For 14 crystals that contain niobium, the transverse speed of sound, longitudinal speed of sound, mean nearest-neighbour distance and shear modulus were calculated with PET-OMat-S, using UPET 0.3.1. The results are collected in the following table.

```
crystal,structure,transverse speed of sound (km/s),longitudinal speed of sound (km/s),mean nearest-neighbour distance (Å),shear modulus (GPa)
NbVN2,Imm2,5.52,9.23,2.140,218.9
TaNbV2O8,C222,3.18,6.66,2.004,55.0
HfTa2NbC4,C2/m,3.85,6.56,2.247,181.7
Nb2C,CdI2 type,3.30,6.49,2.204,83.3
NbCrN2,P3m1,2.54,6.45,1.945,38.5
Ta5NbC2N4,Imm2,3.67,6.40,2.112,170.4
Hf4NbC5,I4/mmm,3.87,6.38,2.290,175.9
KNbCdWO6,F-43m,3.20,6.28,2.181,67.7
HfNbN2,P4/mmm,3.18,6.18,2.244,110.5
NbMo3,Fm-3m,3.09,6.04,2.768,92.2
TaNbAsP,Cm,3.28,5.80,2.566,100.4
TaNbAlMo3,Cmm2,2.46,5.28,2.735,59.9
TaNbMo,P3m1,2.08,4.79,2.783,51.1
Ta2NbVSe8,P-1,2.61,4.11,2.548,48.3
```

In most cases, a crystal with a higher longitudinal speed of sound than another had a smaller mean nearest-neighbour distance. An exception was found in NbVN2 and NbCrN2. Although the longitudinal speed of sound was higher for NbVN2 (9.23 km/s) than for NbCrN2 (6.45 km/s), the mean nearest-neighbour distance of NbVN2 was larger: 2.140 Å against 1.945 Å. A further exception was HfTa2NbC4. Its longitudinal speed of sound (6.56 km/s) was higher than that of Ta5NbC2N4 (6.40 km/s), yet its mean nearest-neighbour distance (2.247 Å) was larger than the 2.112 Å found for Ta5NbC2N4.